## Mean nearest-neighbour distance and work function of films with (110) faces that contain platinum

The table below lists the mean nearest-neighbour distance and work function of 7 films with (110) faces that contain platinum, all calculated with PBEsol in GPAW.

```
crystal        crystal structure                     film  mean nearest-neighbour distance (Å)  work function (eV)
MnPt(110)                 P4/mmm                   10.1 Å                                2.644                4.74
AlPt(110)                      –  13 Å, Al at the surface                                2.604                4.84
MnAl2Pt3(110)                  –  13 Å, Mn at the surface                                2.583                4.76
Al4Pt(110)                  I4/m                   13.1 Å                                2.576                4.44
Pt2SiGe(110)                P4mm                    9.8 Å                                2.461                4.90
MnFeCoPt(110)               P4mm                    6.0 Å                                2.452                4.93
Ni3Pt(110)                P4/mmm                    7.4 Å                                2.415                5.24
```

Crystals with a larger mean nearest-neighbour distance mostly have a smaller work function. One case that goes against this is AlPt(110) compared with Al4Pt(110). With a mean nearest-neighbour distance of 2.604 Å against 2.576 Å, AlPt(110) has the larger mean nearest-neighbour distance, but its work function of 4.84 eV is larger than the 4.44 eV of Al4Pt(110). The mean nearest-neighbour distance ranges from 2.415 Å for Ni3Pt(110) up to 2.644 Å for MnPt(110).